### Films with (100) faces that contain tellurium compared by band gap and ionisation energy

The table covers 10 films with (100) faces that contain tellurium. For each one it lists the band gap and ionisation energy, as calculated in GPAW with r2SCAN.

```
crystal           crystal structure    film  band gap (eV)  ionisation energy (eV)
Mg4HgTe5(100)                   I-4  10.2 Å           2.02                    5.81
Ga2Te5(100)                    I4/m   7.9 Å           1.52                    5.60
Cu2GeTeS2(100)                 Imm2   7.8 Å           0.53                    5.12
Mg5Te3Se2(100)                 C2/m   9.2 Å           2.15                    5.43
ZnCdTe2(100)                 Pmn2_1   6.8 Å           2.39                    5.71
Pb4TeSeS2(100)                 C2/m   7.0 Å           0.65                    5.35
Cd3TeSeS(100)                  Imm2   8.7 Å           1.55                    5.67
GaTlTe2(100)                 I4/mcm  12.5 Å           0.99                    5.60
GaIn3Te2Se2(100)                 C2   4.1 Å           1.67                    5.51
Cd2TeSe(100)                 P4/nmm   4.2 Å           0.97                    4.97
```

As a rule, the crystals with a higher ionisation energy also have a larger band gap, though the rule is not strict. The tendency does not hold everywhere. Take Cd3TeSeS(100) and Mg5Te3Se2(100): Cd3TeSeS(100) has the higher ionisation energy, 5.67 eV against 5.43 eV, but its band gap of 1.55 eV is smaller than the 2.15 eV of Mg5Te3Se2(100).